We calculated the band gap and surface energy of 12 films that contain sulfur with PBE, using CP2K 2026.2, and list them in the table.

| crystal | crystal structure | film | band gap (eV) | surface energy (J/m²) |
|---|---|---|---|---|
| ZnCdSeS(11-20) | R3m | 4.1 Å | 2.30 | 0.184 |
| GaCuS2(110) | I-42d | 3.8 Å | 2.04 | 0.330 |
| Ba4In2Te2S5(100) | P4/mbm | 8.5 Å | 2.03 | 0.371 |
| CdS(11-20) | wurtzite | 8.4 Å | 1.88 | 0.330 |
| Zn2Cd2HgS5(11-20) | R3m | 8.1 Å | 1.57 | 0.269 |
| Cd3TeSeS(100) | Imm2 | 6.6 Å | 1.25 | 0.282 |
| LiNbS3(11-20) | R3c | 9.5 Å | 1.16 | 0.246 |
| Pb5Se4S(100) | Immm | 8.7 Å | 1.10 | 0.244 |
| ScCuS2(11-20) | P3m1 | 9.3 Å | 1.09 | 0.619 |
| Hf2P2S(10-11) | P-3m1 | 12.4 Å | 0.00 | -0.268 |
| Ni2SeS(11-20) | P-6m2 | 7.1 Å | 0.00 | 0.193 |
| NbPS(001) | Immm | 6.0 Å | 0.00 | 1.399 |

The surface energy ranges from -0.268 J/m² for Hf2P2S(10-11) up to 1.399 J/m² for NbPS(001). Sorting the crystals by band gap leaves their surface energy without any recognisable pattern.